The elastic constant C13, elastic constant C33 and density of crystals that contain yttrium

For 16 crystals that contain yttrium, we calculated the elastic constant C13, elastic constant C33 and density with SevenNet-l3i5, using SevenNet, and gathered the results in the table.

```
crystal,C13 (GPa),C33 (GPa),density (g/cm³)
YGa2InO6 (R3),105.64,240.52,6.088
Y4As2S3 (P-6m2),40.31,119.91,4.314
YCd4AsO4 (P4/mmm),48.71,115.64,6.504
YPO4 (I4_1/amd),93.08,340.42,4.128
Y2Sc3N5 (R-3m),91.95,345.98,4.946
YAgTeS (R3m),33.34,58.74,5.919
La2YAl3O9 (P-3m1),103.81,382.89,6.053
Y2ScAlN4 (I4/mmm),124.01,340.56,4.954
YTaCu8Ag2 (R3m),99.26,185.22,9.595
YAlGa2N4 (R3m),108.89,417.85,6.093
YHF2 (P4/mmm),15.01,162.15,2.583
Y2ScBN4 (I4/mmm),112.06,329.88,4.797
YSc2AlO6 (P-6m2),101.04,225.49,3.981
YInN2 (I4_1/amd),100.89,302.19,6.865
YIn2BiO6 (P-3m1),97.24,165.53,6.827
NaYSi2O6 (P4/mmm),172.15,305.14,4.715
```

Knowing the elastic constant C13 of a crystal here tells you little about its density. Although the elastic constant C13 of YTaCu8Ag2 (99.26 GPa) is close to that of YSc2AlO6 (101.04 GPa), the two differ clearly in density: 9.595 g/cm³ for YTaCu8Ag2, 3.981 g/cm³ for YSc2AlO6.